Using SevenNet with SevenNet-0, I calculated the Debye temperature, shear modulus and bulk modulus of 9 crystals of space group P-4m2 that contain arsenic, and these are the values. Unlike the other columns, the mean atomic mass follows directly from the formula.

```
crystal      elastic Debye temperature (K)  shear modulus (GPa)  mean atomic mass (u)  bulk modulus (GPa)
B2SbAs                               396.9                50.87                    55              122.14
Al2Ga4As3P3                          331.6                31.81                    54               72.49
Al3CuAs2Se2                          303.1                27.34                    57               66.72
Al2SbAs                              264.2                21.86                    63               56.06
ZnGeAs2                              220.8                18.09                    72               58.30
Ga2SbAs                              207.2                18.00                    84               45.52
Mg2CuAgAs2                           185.8                11.75                    62               76.41
In2SbAs                              163.3                13.12                   107               40.36
In2BiAs                              127.2                 9.36                   128               35.43
```

As a tendency, the crystals whose mean atomic mass is higher have a lower bulk modulus. An exception to this tendency: B2SbAs has a mean atomic mass of 55 u, above the 54 u of Al2Ga4As3P3, but its bulk modulus (122.14 GPa) is higher than that of Al2Ga4As3P3 (72.49 GPa). Along B2SbAs 122.14 GPa, Al2SbAs 56.06 GPa, Ga2SbAs 45.52 GPa, In2SbAs 40.36 GPa, one element goes down a group of the periodic table and the bulk modulus goes down throughout.